**Mercury-doped crystals: change in volume per atom, distance to the site's neighbours and gap between filled and empty levels**

This table gives change in volume per atom, distance to the site's neighbours and gap between filled and empty levels for 7 mercury-doped crystals, all values calculated with r2SCAN+D3(BJ)-ATM in the unnamed plane-wave code.

| crystal | crystal structure | defect | change in volume (%) | mean distance to neighbours (Å) | gap between filled and empty levels (eV) |
|---|---|---|---|---|---|
| GaS | P6_3/mmc | Hg-doped, cell of 32 atoms | -0.2 | 2.5289 | 0.0 |
| GaCuSe2 | I-42d | Hg-doped, cell of 32 atoms | 1.4 | 2.6143 | 0.0 |
| CdAg2SnSeS3 | Cm | Hg-doped, cell of 32 atoms | 1.4 | 2.6027 | 0.0 |
| CdSiAs2 | I-42d | Hg-doped, cell of 40 atoms | 0.0 | 2.6418 | 1.1 |
| ZnMoO4 | P2/c | Hg-doped, cell of 24 atoms | 5.0 | 2.2810 | 2.2 |
| TiZnO3 | R-3 | Hg-doped, cell of 40 atoms | 2.3 | 2.3142 | 3.3 |
| ZnF2 | rutile | Hg-doped, cell of 48 atoms | 2.5 | 2.2572 | 3.7 |

Distance to the site's neighbours and change in volume per atom tend to move in opposite directions, a larger distance to the site's neighbours mostly going with a smaller change in volume per atom. Hg-doped GaCuSe2 departs from this: its distance to the site's neighbours is larger than that of Hg-doped GaS (2.6143 Å against 2.5289 Å), yet its change in volume per atom is larger (1.4 % against -0.2 %).

The mean change in volume per atom is 3.3 % for the 3 crystals that contain zinc and 0.6 % for the remainder. The change in volume per atom ranges from -0.2 % for Hg-doped GaS to 5.0 % for Hg-doped ZnMoO4.